## Results for crystals of space group Pmc2_1 that contain silicon: density and volume per atom

The table lists the density and volume per atom of 9 crystals of space group Pmc2_1 that contain silicon, calculated with PBE in VASP. We take the mean atomic mass from the formula, not from the calculations.

| crystal | density (g/cm³) | volume per atom (Å³) | mean atomic mass (u) |
|---|---|---|---|
| Pt4Si3Ge | 12.343 | 15.76 | 117 |
| HfCo2WSi2 | 11.046 | 13.44 | 89 |
| HfPtSi2 | 10.753 | 16.59 | 107 |
| TiPtSi2 | 8.301 | 14.96 | 75 |
| Ti2NiPtSi2 | 7.962 | 14.10 | 68 |
| Ni3PtSi4 | 7.697 | 13.04 | 60 |
| CoPdSi2 | 6.922 | 13.28 | 55 |
| CoNiSi2 | 6.032 | 11.96 | 43 |
| CoNi3Si4 | 5.957 | 12.10 | 43 |

Of all entries, HfPtSi2 reaches the largest volume per atom (16.59 Å³), while CoNiSi2 shows the smallest (11.96 Å³). Where the mean atomic mass is higher, the volume per atom is mostly larger too. Counter to this tendency, the volume per atom of Pt4Si3Ge (15.76 Å³) is smaller than that of HfPtSi2 (16.59 Å³), even though the mean atomic mass of Pt4Si3Ge is higher (117 u vs 107 u).